Here you will find 11 films that contain aluminium with their band gap and electron affinity, each value calculated using r2SCAN as implemented in VASP. The geometries used here come from an earlier relaxation with PBE, not with the method that produced the tabulated values.

| crystal | crystal structure | film | band gap (eV) | electron affinity (eV) |
|---|---|---|---|---|
| Al4Bi2SbP(11-20) | P3m1 | 10.8 Å | 1.010 | 3.77 |
| AlIn4As4P(11-20) | R3m | 6.4 Å | 0.811 | 4.50 |
| TaAlO4(001) | C2/m | 18.6 Å | 4.274 | 2.90 |
| Al3AsP2(010) | Imm2 | 5.9 Å | 0.463 | 5.09 |
| Al4GeO8(001) | C2/m | 22.9 Å | 2.522 | 4.39 |
| AlIn2Sb2As(11-20) | P3m1 | 6.7 Å | 0.598 | 4.49 |
| AlAs(110) | zinc blende | 8.1 Å | 1.486 | 4.18 |
| Al6Ga4Sb5As5(100) | – | 8 Å, Sb at the surface | 0.836 | 3.99 |
| GaAlSb2(11-20) | P3m1 | 4.4 Å | 1.656 | 3.78 |
| InAlN2(11-20) | P3m1 | 6.7 Å | 1.419 | 4.15 |
| AlGa2In3N6(10-10) | P31m | 15.2 Å | 0.992 | 4.45 |

The largest band gap in the table belongs to TaAlO4(001), at 4.274 eV. At the other end, Al3AsP2(010) has the smallest band gap, at 0.463 eV. The band gap mostly runs against the electron affinity. Crystals whose electron affinity is larger generally show a smaller band gap.

Compare Al4GeO8(001) with Al4Bi2SbP(11-20). The electron affinity is 4.39 eV for Al4GeO8(001) and 3.77 eV for Al4Bi2SbP(11-20), so Al4GeO8(001) has the larger electron affinity. Even so, its band gap is larger: 2.522 eV against 1.010 eV. Likewise, AlAs(110) has a larger electron affinity than Al6Ga4Sb5As5(100) (4.18 eV and 3.99 eV), while its band gap of 1.486 eV is larger than the 0.836 eV found for Al6Ga4Sb5As5(100).